**Calculated mean nearest-neighbour distance and density of crystals of space group I4/mmm**

This table gives calculated values, not measured ones: the mean nearest-neighbour distance and density of 11 crystals of space group I4/mmm, obtained with PBEsol in VASP.

```
crystal      mean nearest-neighbour distance (Å)  density (g/cm³)
Mg3Zr2O7                                   2.051              3.9
Sr2Cu3I2O4                                 2.310              5.2
Al3Fe4                                     2.458              5.9
AlCu2                                      2.519              7.0
Pb3Te2S                                    3.036              8.1
LaPd2As2                                   2.670              8.8
Pd                                         2.681             12.1
CdHg3                                      3.150             13.2
InAu8Pd4Bi3                                2.837             15.5
Pt2Ge                                      2.530             15.6
Cu3Au5                                     2.753             16.2
```

Mg3Zr2O7 marks the lower end of the mean nearest-neighbour distance values with 2.051 Å, and CdHg3 the upper end with 3.150 Å. The table shows a tendency for the mean nearest-neighbour distance to increase along with the density. Counter to this tendency, the mean nearest-neighbour distance of Pt2Ge (2.530 Å) is smaller than that of Pb3Te2S (3.036 Å), even though the density of Pt2Ge is higher (15.6 g/cm³ vs 8.1 g/cm³).